## Volume per atom, Fermi velocity and formation energy of crystals of two elements

Here you will find calculated values of the volume per atom, Fermi velocity and formation energy for 13 crystals of two elements. The calculations were done with LDA in GPAW 26.7.0. The mean atomic mass needs no calculation. It is given by the formula of each crystal. With LDA, volumes usually come out a little smaller than measured, which makes the densities a little too high.

```
crystal  structure  volume per atom (Å³)  mean Fermi velocity (×10⁵ m/s)  formation energy (eV/atom)  mean atomic mass (u)
VO       rock salt                   8.6                            4.74                      -1.813                    33
ZrS         P4/nmm                  16.8                            5.36                      -1.764                    62
NbN       wurtzite                  12.5                            3.44                      -1.127                    53
AlPt          R-3m                  14.4                            9.81                      -0.793                   111
TiGe     NiAs type                  16.9                            3.04                      -0.477                    60
Hf2Hg       I4/mmm                  20.4                            3.58                      -0.219                   186
Hf2Cu       I4/mmm                  17.5                            4.42                      -0.166                   140
CrH2      fluorite                   5.4                            3.35                      -0.128                    18
LiZn          R-3m                  13.5                           10.15                      -0.102                    36
ZnAg         Fd-3m                  14.8                           14.44                      -0.001                    87
Nb2V        I4/mmm                  15.6                            4.10                       0.045                    79
GaBi     NiAs type                  24.8                            9.03                       0.098                   139
CoBi     NiAs type                  17.4                            4.48                       0.101                   134
```

ZnAg has the highest Fermi velocity in this set, 14.44 ×10⁵ m/s, while TiGe has the lowest, 3.04 ×10⁵ m/s. The formation energy does not follow the Fermi velocity in any clear way here.